## Transverse speed of sound and longitudinal speed of sound of crystals of three elements from calculation

All values of transverse speed of sound and longitudinal speed of sound in the table refer to 12 crystals of three elements and were computed with the unnamed plane-wave code at the HSE06 level.

| crystal | transverse speed of sound (km/s) | longitudinal speed of sound (km/s) |
|---|---|---|
| MgCdSe2 (P-4m2) | 2.0 | 4.032 |
| La3ScO (Pm-3m) | 2.3 | 4.111 |
| PdPtSi2 (Pmn2_1) | 2.8 | 5.356 |
| AlCu2W (P4/mmm) | 2.9 | 5.366 |
| Al2Ru3Mo3 (R32) | 3.3 | 6.425 |
| Sr2MnO3 (Immm) | 3.5 | 5.895 |
| Ta3WN4 (P-6m2) | 3.9 | 6.735 |
| Mo3As2P (P-62c) | 4.0 | 6.895 |
| Al5InP6 (C222) | 4.1 | 7.298 |
| VSnO4 (Cmmm) | 4.5 | 8.251 |
| NbAl5Co4 (P4/mmm) | 4.6 | 7.628 |
| Nb4CN3 (Fmm2) | 5.2 | 8.750 |

Among the crystals in the table, Nb4CN3 has the highest longitudinal speed of sound (8.750 km/s), whereas MgCdSe2 has the lowest (4.032 km/s). The longitudinal speed of sound and the transverse speed of sound tend to increase together, so that crystals whose longitudinal speed of sound is higher mostly show a higher transverse speed of sound. This trend does not hold for every pair, however. Of Al2Ru3Mo3 and Sr2MnO3, Al2Ru3Mo3 has the higher longitudinal speed of sound (6.425 km/s against 5.895 km/s), yet its transverse speed of sound (3.3 km/s) is lower than that of Sr2MnO3 (3.5 km/s).